# Computed elastic constant C13, elastic constant C12 and volume per atom for crystals of space group P3m1

The 14 crystals of space group P3m1 in the table below were treated with MACE-MPA-0 in MACE 0.3.16, and their calculated elastic constant C13, elastic constant C12 and volume per atom are listed. The mean atomic mass given in the table is derived from the composition alone and is not a result of the calculations.

```
crystal      C13 (GPa)  mean atomic mass (u)  C12 (GPa)  volume per atom (Å³)
VW2Mo3C6        267.37                    65      255.0                10.120
ZrNbWC3         258.07                    67      198.1                11.524
TaNb3SiC3       199.45                    65      176.4                12.584
HfNbCN          136.82                    74      180.8                11.584
WMoN2           127.14                    77      201.0                11.842
NbGeC2          124.32                    47      123.2                13.082
CuAgPtIr        105.59                   140      156.5                15.049
AlGaIn6N8        75.94                    56       96.6                14.716
AgAuPd2Sb2       74.52                   127      102.8                19.172
CaZn5CdCo5       61.15                    65       63.0                15.134
CoAg5Pd3Sn3      60.63                   106       79.4                17.733
In2BP3           50.33                    56       61.3                21.612
MnCoTeSe         47.94                    80       48.1                18.654
GaAlP2           44.57                    40       64.5                20.939
```

Broadly speaking, the elastic constant C13 and the volume per atom move in opposite directions: where the former is higher, the latter is usually smaller. This tendency is not without exceptions. AgAuPd2Sb2 has a higher elastic constant C13 than CoAg5Pd3Sn3 (74.52 GPa against 60.63 GPa), yet its volume per atom is larger (19.172 Å³ against 17.733 Å³).